## Calculated maximum zone-centre phonon frequency without LO shift and lattice parameter b for crystals of space group Cmcm

We report the maximum zone-centre phonon frequency without LO shift and lattice parameter b of 6 crystals of space group Cmcm. All values were computed with AM05 in SIESTA.

| crystal | max. phonon at Γ, no LO shift (cm⁻¹) | b (Å) |
|---|---|---|
| InPbI3 | 106.61 | 14.960 |
| AgPbI3 | 122.05 | 14.408 |
| NaCu2Br3 | 217.26 | 13.797 |
| TlCu2Br3 | 216.58 | 12.908 |
| SrCuBiS3 | 274.76 | 12.860 |
| LiTa2O5 | 948.58 | 9.977 |

At 948.58 cm⁻¹, LiTa2O5 shows the highest maximum zone-centre phonon frequency without LO shift of the set. InPbI3 shows the lowest, with 106.61 cm⁻¹. In most cases, the crystals with a larger lattice parameter b have a lower maximum zone-centre phonon frequency without LO shift. Compare NaCu2Br3 with TlCu2Br3. The lattice parameter b is larger for NaCu2Br3 (13.797 Å against 12.908 Å). The maximum zone-centre phonon frequency without LO shift is higher for NaCu2Br3 (217.26 cm⁻¹ against 216.58 cm⁻¹).